### Distance to the site's neighbours and change in volume per atom of point defects in crystals that contain indium

The table below lists the distance to the site's neighbours and change in volume per atom of 11 point defects in crystals that contain indium, all calculated with PBEsol in the unnamed code.

| crystal | crystal structure | defect | mean distance to neighbours (Å) | change in volume (%) |
|---|---|---|---|---|
| InCuSe2 | I-42d | 25% Be | 2.2507 | −0.57 |
| In2CS | P3m1 | Si-doped, +1% biaxial strain in the (0001) plane, cell of 36 atoms | 1.7994 | −0.55 |
| In | bcc | Cd-doped, cell of 32 atoms | 3.1665 | −0.38 |
| InCuTe2 | I-42d | Sb-doped, cell of 32 atoms | 2.6384 | −0.35 |
| Ga4InCu3O8 | Pmm2 | Zn-doped, cell of 32 atoms | 2.0824 | 0.62 |
| AgInTe2 | I-42d | I-doped, cell of 32 atoms | 2.9935 | 1.51 |
| GaIn3AsN3 | Cm | 16.7% S, +1% biaxial strain in the (11-20) plane | 2.5321 | 2.44 |
| Ga3In2As5 | I-4m2 | Sn-doped, cell of 30 atoms | 2.6570 | 2.51 |
| InO | I4/mmm | 10% Pb | 2.2979 | 3.63 |
| Ga3InCu4O8 | P-3m1 | 12.5% Cl | 2.0897 | 6.70 |
| AlIn2AsN2 | Pm | 25% Se | 2.5806 | 14.98 |

The largest distance to the site's neighbours we found belongs to Cd-doped In, at 3.1665 Å. The smallest belongs to Si-doped In2CS, at 1.7994 Å. The distance to the site's neighbours and the change in volume per atom do not seem to be connected in any clear way here.